For 6 point defects in crystals that contain platinum, I ran PBEsol calculations in the unnamed plane-wave code and collected the density of states near the Fermi level, change in volume per atom, substitution energy and distance to the site's neighbours in the table below.

| crystal | crystal structure | defect | DOS within 0.4 eV of the Fermi level (states/eV per atom) | change in volume (%) | substitution energy (eV) | mean distance to neighbours (Å) |
|---|---|---|---|---|---|---|
| Pt | fcc | Be-doped, cell of 36 atoms | 1.4 | −0.93 | −1.19 | 2.707 |
| Pt5Rh | P4/mmm | Cu-doped, cell of 54 atoms | 1.5 | −0.39 | −0.20 | 2.709 |
| LiZn3CdPt3 | P-4m2 | Ag-doped, cell of 32 atoms | 0.3 | 1.20 | 1.23 | 2.751 |
| NbPt2Si3 | Pmc2_1 | Hf-doped, cell of 24 atoms | 0.3 | 1.20 | 0.25 | 2.760 |
| AlPt3 | Cu3Au type | Pb-doped, cell of 32 atoms | 0.6 | 2.05 | 2.63 | 2.839 |
| PtMo3 | Pm-3n | W-doped, cell of 32 atoms | 1.0 | 0.08 | 0.13 | 2.882 |

The density of states near the Fermi level and the change in volume per atom tend to move in opposite directions in this table. Compare Pb-doped AlPt3 with Ag-doped LiZn3CdPt3: at 0.6 states/eV per atom against 0.3 states/eV per atom, the density of states near the Fermi level of Pb-doped AlPt3 is higher, while its change in volume per atom of 2.05 % is larger than the 1.20 % of Ag-doped LiZn3CdPt3. The defect energies are for neutral defects, with atoms exchanged against the pure elements.